For 9 films with (0001) faces the table gives minimum direct gap and surface energy, each value calculated at the PBE level with CP2K.

| crystal | crystal structure | film | minimum direct gap (eV) | surface energy (J/m²) |
|---|---|---|---|---|
| Ti3Se4(0001) | P6_3/m | 5.3 Å | 0.203 | 0.7 |
| Na3P(0001) | P6_3/mmc | 8.8 Å | 0.489 | 0.4 |
| Li3Bi(0001) | P6_3/mmc | 8.5 Å | 1.050 | 0.3 |
| In2O3(0001) | R-3c | 7.4 Å | 1.505 | 1.0 |
| SnO2(0001) | P3_121 | 6.4 Å | 1.532 | 0.9 |
| Y2O3(0001) | R-3c | 5.1 Å | 2.516 | 1.3 |
| AlN(0001) | P6_3/mmc | 10.4 Å | 3.691 | 0.8 |
| MgSiO3(0001) | R-3 | 9.1 Å | 4.458 | 1.0 |
| Al2O3(0001) | R-3c | 6.6 Å | 5.007 | 1.5 |

There is a tendency here: where the surface energy is higher, the minimum direct gap is usually larger too. An exception is In2O3(0001): its surface energy is higher than that of AlN(0001) (1.0 J/m² against 0.8 J/m²), yet its minimum direct gap is smaller (1.505 eV against 3.691 eV).

Likewise, if you compare Ti3Se4(0001) with Li3Bi(0001), you find that the surface energy of Ti3Se4(0001) is higher, at 0.7 J/m² versus 0.3 J/m², but the minimum direct gap of Ti3Se4(0001) (0.203 eV) is smaller than that of Li3Bi(0001) (1.050 eV). If you run down the column, Al2O3(0001) has the highest surface energy at 1.5 J/m², and Li3Bi(0001) has the lowest at 0.3 J/m². Of the crystals here, 5 contain oxygen. Their mean surface energy is 1.1 J/m², against 0.6 J/m² for the others.